**Crystals of space group C2/m: volume per atom, maximum zone-centre phonon frequency without LO shift and Young's modulus**

The table below lists the volume per atom, maximum zone-centre phonon frequency without LO shift and Young's modulus of 9 crystals of space group C2/m, as calculated with PET-MAD-S 1.6 in UPET 0.3.1. The mean atomic mass is determined by the formula alone and does not come from the calculations.

\begin{tabular}{lrrrr}
\hline
crystal & volume per atom (Å³) & max. phonon at Γ, no LO shift (cm⁻¹) & mean atomic mass (u) & Young's modulus (GPa) \\
\hline
ZrTi4N5 & 10.11 & 574 & 35 & 366 \\
ZrTiNb2N4 & 10.86 & 585 & 48 & 323 \\
Y2Sc3AlN6 & 11.96 & 652 & 35 & 318 \\
YSc4N5 & 11.97 & 618 & 34 & 354 \\
WMoSi4 & 13.31 & 435 & 65 & 407 \\
Ag2Pt3 & 16.11 & 185 & 160 & 111 \\
Ge3SnS4 & 21.48 & 229 & 58 & 76 \\
SiSn3Se8 & 25.41 & 337 & 85 & 53 \\
K2SiPbTe4 & 33.59 & 236 & 103 & 34 \\
\hline
\end{tabular}

Of the crystals listed, WMoSi4 has the highest Young's modulus, at 407 GPa, and K2SiPbTe4 the lowest, at 34 GPa. For most entries, a larger volume per atom is accompanied by a lower Young's modulus. WMoSi4 and ZrTiNb2N4 run against this tendency. Although WMoSi4 has the larger volume per atom (13.31 Å³, compared with 10.86 Å³ for ZrTiNb2N4), its Young's modulus of 407 GPa is higher than the 323 GPa of ZrTiNb2N4. The 4 crystals that contain nitrogen have a mean Young's modulus of 340 GPa, the others one of 136 GPa.